The table lists the volume per atom, density and formation energy of 15 crystals that contain niobium, all calculated with PBE in VASP.

```
crystal              volume per atom (Å³)  density (g/cm³)  formation energy (eV/atom)
Cs3NbAl2Ge3 (P-62m)                 35.42              4.0                      0.1770
Ti5Nb (Pmmm)                        17.43              5.3                      0.0829
ScNbSe3 (R-3)                       22.58              5.5                     −1.1896
NbSnPb2S6 (P4/mmm)                  24.62              5.5                     −0.3323
TiNbSe4 (P-4m2)                     21.86              5.8                     −0.5837
TaNb3P4 (Pm)                        17.20              7.0                     −0.3925
TiTa2NbO8 (Imm2)                    11.76              7.4                     −2.7219
Nb5VN6 (P-6m2)                      10.40              8.0                     −1.1163
HfNbO4 (P2_1)                       11.35              8.2                     −3.0019
NbCu2 (P6_422)                      14.43              8.4                      0.2280
Nb3Mo4 (C2/m)                       16.68              9.4                     −0.1175
Ta2NbCo8Mo (P3m1)                   12.54             11.3                     −0.1471
Ta5NbC2N4 (Cm)                      11.78             12.7                     −0.9026
Ta4NbWC6 (P3m1)                     11.11             13.4                     −0.4978
NbW6 (Fmmm)                         16.38             17.3                     −0.0270
```

Crystals with a higher density tend to have a smaller volume per atom. Not every pair fits, however. Compared with Nb5VN6, NbW6 has the higher density, 17.3 g/cm³ against 8.0 g/cm³, and still its volume per atom of 16.38 Å³ is larger than the 10.40 Å³ of Nb5VN6. That NbW6 is denser than Nb5VN6 despite its larger volume per atom is explained by its heavier atoms. The mean atomic mass is 171 u for NbW6 and 50 u for Nb5VN6, and because density equals the mean atomic mass over the volume per atom, the larger mass wins. Of the crystals in the table, Cs3NbAl2Ge3 has the largest volume per atom, at 35.42 Å³, while Nb5VN6 has the smallest, at 10.40 Å³.